Calculated change in volume per atom and substitution energy for point defects in crystals that contain iron

Below are 14 point defects in crystals that contain iron. For each one, the table gives change in volume per atom and substitution energy. The values come from r2SCAN calculations in the unnamed plane-wave code.

```
crystal	crystal structure	defect	change in volume (%)	substitution energy (eV)
BiFeO3	R3c	Te-doped, cell of 40 atoms	3.464	4.08
FeNiSb	R3m	Ag-doped, cell of 24 atoms	3.110	1.84
FeCo2Si	Heusler	Sb-doped, cell of 32 atoms	2.977	2.37
Fe2CoGe	F-43m	Ru-doped, cell of 32 atoms	1.339	0.82
VAlFe2	Heusler	Zn-doped, cell of 32 atoms	1.182	1.08
TiFe4Si3	P4/mmm	N-doped, cell of 32 atoms	1.024	3.30
FeIr4	I4/m	Al-doped, cell of 30 atoms	0.265	-1.25
FePt3	P4/mmm	Mn-doped, cell of 32 atoms	0.256	-0.89
La2FeCoSi2	P-4m2	Ge-doped, cell of 24 atoms	0.244	0.28
FeCo3	P4/mmm	Ni-doped, cell of 32 atoms	-0.027	0.11
GaFe3	P6_3/mmc	Co-doped, cell of 24 atoms	-0.203	-0.18
FeNi	P4/mmm	Co-doped, cell of 32 atoms	-0.251	-0.04
Fe5SiB2	I4/mcm	Ni-doped, cell of 32 atoms	-0.279	0.18
FeGe2	I4/mcm	Ni-doped, cell of 24 atoms	-0.949	-0.09
```

Crystals with a higher substitution energy mostly have a larger change in volume per atom as well. Ni-doped Fe5SiB2 and Al-doped FeIr4 are one exception. The substitution energy of Ni-doped Fe5SiB2 is higher (0.18 eV against -1.25 eV). But its change in volume per atom is smaller (-0.279 % against 0.265 %). Te-doped BiFeO3 has the highest substitution energy, at 4.08 eV. Al-doped FeIr4 has the lowest, at -1.25 eV. We treat neutral defects only. Atoms are exchanged with the pure elements.